For 7 crystals of space group P-3m1, the table gives the transverse speed of sound and elastic constant C12 as calculated in the unnamed plane-wave code at the r2SCAN level. The column for mean atomic mass comes from the formula, not from the calculations.

```
crystal     mean atomic mass (u)  transverse speed of sound (km/s)  C12 (GPa)
Sn3SeS2                       83                               2.4       29.6
MgCdSe2                       74                               2.0       52.4
GaInCu2O4                     47                               2.7       92.1
Ta2NbP3                       91                               3.1      109.0
Sr3Zr2RuO9                    46                               3.7      123.2
Nb4Si2CN                      57                               3.9      158.5
TaNbC                         95                               3.4      161.4
```

Crystals with a higher elastic constant C12 mostly have a higher transverse speed of sound as well. MgCdSe2 and Sn3SeS2 run counter to this tendency. The elastic constant C12 of MgCdSe2 (52.4 GPa) exceeds that of Sn3SeS2 (29.6 GPa), whereas the transverse speed of sound of MgCdSe2 (2.0 km/s) is lower than that of Sn3SeS2 (2.4 km/s). The mean elastic constant C12 is 143.0 GPa among the 3 crystals that contain niobium and 74.3 GPa among the rest.